In this section we turn to 14 tellurium vacancies in crystals that contain selenium, whose gap between filled and empty levels, defect formation energy and outward shift of the neighbours were calculated with r2SCAN using the unnamed plane-wave code and are set out in the table below.

| crystal | crystal structure | defect | gap between filled and empty levels (eV) | defect formation energy (eV) | mean outward shift of neighbours (Å) |
|---|---|---|---|---|---|
| Zn2BeTeSe2 | P3m1 | Te vacancy, cell of 23 atoms | 1.9 | 3.935 | -0.1 |
| Mg2Zn4Te5Se | P3m1 | Te vacancy (site 4 of 5), cell of 35 atoms | 1.4 | 3.497 | -0.1 |
| Zn2TeSe | P-4m2 | Te vacancy, cell of 31 atoms | 1.8 | 3.160 | -0.1 |
| MgZn6Te2Se5 | R3m | Te vacancy (next to 4 Zn), cell of 41 atoms | 0.7 | 3.061 | -0.4 |
| Cd3TeSe2 | Cmc2_1 | Te vacancy, cell of 35 atoms | 1.5 | 2.957 | -0.4 |
| Cd4HgTe4Se | Imm2 | Te vacancy (next to 4 Cd), cell of 29 atoms | 1.1 | 2.849 | -0.4 |
| Cd2TeSe | P-4m2 | Te vacancy, cell of 31 atoms | 1.3 | 2.631 | -0.1 |
| Pb8Te4Se3S | C2/m | Te vacancy (site 1 of 2), cell of 31 atoms | 0.3 | 2.438 | -0.1 |
| Mo5Te2Se8 | – | Te vacancy (site 2 of 2), sheet, cell of 29 atoms | 0.8 | 2.311 | 0.0 |
| In2CuAgTe2Se2 | C2 | Te vacancy, cell of 31 atoms | 0.2 | 2.062 | -0.4 |
| Ge2SnTe2Se | Cm | Te vacancy (site 2 of 2), cell of 23 atoms | 0.4 | 1.958 | -0.5 |
| Sn3Te2Se | P-3m1 | Te vacancy, cell of 23 atoms | 0.4 | 1.867 | -0.2 |
| MoTeSe | – | Te vacancy (site 2 of 2), sheet, cell of 35 atoms | 0.1 | 1.663 | 0.1 |
| Zn2Hg3Te4Se | R3m | Te vacancy (site 4 of 4), cell of 29 atoms | 0.4 | 1.583 | -0.2 |

The highest defect formation energy in the table belongs to the Te vacancy in Zn2BeTeSe2 and the lowest to the Te vacancy in Zn2Hg3Te4Se, the two values being 3.935 eV and 1.583 eV. The defect formation energy and the gap between filled and empty levels tend to go together: where the defect formation energy is higher, the gap between filled and empty levels is mostly larger as well. A departure from this tendency is seen for the Te vacancy in MgZn6Te2Se5 and the Te vacancy in Cd2TeSe. Of the two, the Te vacancy in MgZn6Te2Se5 has the higher defect formation energy, 3.061 eV compared with 2.631 eV, whereas its gap between filled and empty levels, 0.7 eV, is smaller than the 1.3 eV of the Te vacancy in Cd2TeSe. The Te vacancy in In2CuAgTe2Se2 and the Te vacancy in Zn2Hg3Te4Se form another such case. The defect formation energy of the Te vacancy in In2CuAgTe2Se2 (2.062 eV) is higher than that of the Te vacancy in Zn2Hg3Te4Se (1.583 eV), and still the gap between filled and empty levels of the Te vacancy in In2CuAgTe2Se2 is smaller, at 0.2 eV compared with 0.4 eV. A mean defect formation energy of 3.047 eV is found for the 5 crystals that contain zinc, and of 2.304 eV for the rest.